## Table: maximum zone-centre phonon frequency without LO shift, volume per atom, density and minimum optical phonon frequency for crystals of three elements

Here I collect 20 crystals of three elements together with their maximum zone-centre phonon frequency without LO shift, volume per atom, density and minimum optical phonon frequency. All values come from my own PET-OMat-S calculations in UPET.

```
crystal              max. phonon at Γ, no LO shift (cm⁻¹)  volume per atom (Å³)  density (g/cm³)  min. optical phonon at Γ (cm⁻¹)
Hf2VN3 (I4/mmm)                                    654.99                 10.97            11.35                           108.32
HfTaN2 (P-3m1)                                     462.94                 11.54            13.94                           105.08
ZrTa2N3 (P-6)                                      675.54                 12.09            11.33                           152.19
Fe5Co3Pt2 (R-3m)                                   249.28                 12.68            11.08                            63.13
Na2SO4 (Cmcm)                                     1126.40                 12.98             2.60                            27.09
CdHF (half-Heusler)                                525.01                 13.00             5.64                           206.27
CrGaP (P-62m)                                      368.57                 13.22             6.39                           113.79
Mg3CdO4 (P-4m2)                                    601.55                 13.35             3.88                            87.76
TaNbN (P4/nmm)                                     575.84                 13.36            11.92                            87.87
WSiGe (P4/nmm)                                     386.45                 14.57            10.81                           115.91
NaLaCu10 (P6/mmm)                                  275.38                 15.20             7.26                            67.96
TiNbAl2 (P4/mmm)                                   298.81                 16.60             4.87                           141.24
Al3B2P5 (R3m)                                      706.28                 17.15             2.49                            76.70
FeNiTe2 (P-3m1)                                    218.86                 17.78             8.63                            89.19
ZnAlGa (R-3m)                                      236.95                 18.46             4.86                            24.95
Hf4CdPt (C2/m)                                     166.71                 20.59            13.73                            23.41
ThRu2Sn2 (I4/mmm)                                  252.31                 21.86            10.21                            23.31
BaZn2P2 (P-3m1)                                    284.46                 22.70             4.83                            76.36
TaWSe8 (P422)                                      222.83                 22.73             7.28                            26.21
YPt2Sb2 (I4/mmm)                                   199.16                 23.20            10.34                           -77.03
```

If we sort the table by maximum zone-centre phonon frequency without LO shift, Hf4CdPt comes at one end with 166.71 cm⁻¹ and Na2SO4 at the other with 1126.40 cm⁻¹. As a rough rule, the higher the maximum zone-centre phonon frequency without LO shift, the smaller the volume per atom, with some exceptions. Not every pair fits. For Al3B2P5 and Fe5Co3Pt2 the maximum zone-centre phonon frequency without LO shift is 706.28 cm⁻¹ and 249.28 cm⁻¹, the volume per atom 17.15 Å³ and 12.68 Å³, so Al3B2P5 has the larger volume per atom in spite of its higher maximum zone-centre phonon frequency without LO shift. Of the crystals in the table, 3 contain platinum. Their mean maximum zone-centre phonon frequency without LO shift is 205.05 cm⁻¹, against 463.13 cm⁻¹ for the remaining ones. Negative numbers in the frequency column are not physical frequencies below zero. They stand for imaginary frequencies, and these indicate that the structure is unstable in this form.